What we had here were 8 crystals that contain germanium, and for each of them we calculated the density and effective hole mass with WC, using GPAW.

<table>
<tr><th>crystal</th><th>structure</th><th>density (g/cm³)</th><th>hole mass (mₑ)</th></tr>
<tr><td>SiGeO4</td><td>P6_3</td><td>2.715</td><td>2.143</td></tr>
<tr><td>NaGeNO</td><td>R3m</td><td>2.953</td><td>1.314</td></tr>
<tr><td>GeO2</td><td>P4_12_12</td><td>3.854</td><td>2.743</td></tr>
<tr><td>SiGe</td><td>zinc blende</td><td>3.901</td><td>0.143</td></tr>
<tr><td>GeSe2</td><td>I-42d</td><td>4.814</td><td>0.368</td></tr>
<tr><td>Be2GeSnAs4</td><td>I-4</td><td>5.065</td><td>0.158</td></tr>
<tr><td>Ti2GePbO6</td><td>P4mm</td><td>6.074</td><td>0.651</td></tr>
<tr><td>HfZn2GeO6</td><td>R3</td><td>7.527</td><td>3.523</td></tr>
</table>

The highest density in the table belonged to HfZn2GeO6 (7.527 g/cm³), and the lowest density belonged to SiGeO4 (2.715 g/cm³). Between density and effective hole mass we found no clear relation in this table. For GeO2 and SiGe the density was practically the same (3.854 g/cm³ and 3.901 g/cm³), while the effective hole mass was not, with 2.743 mₑ for GeO2 and 0.143 mₑ for SiGe.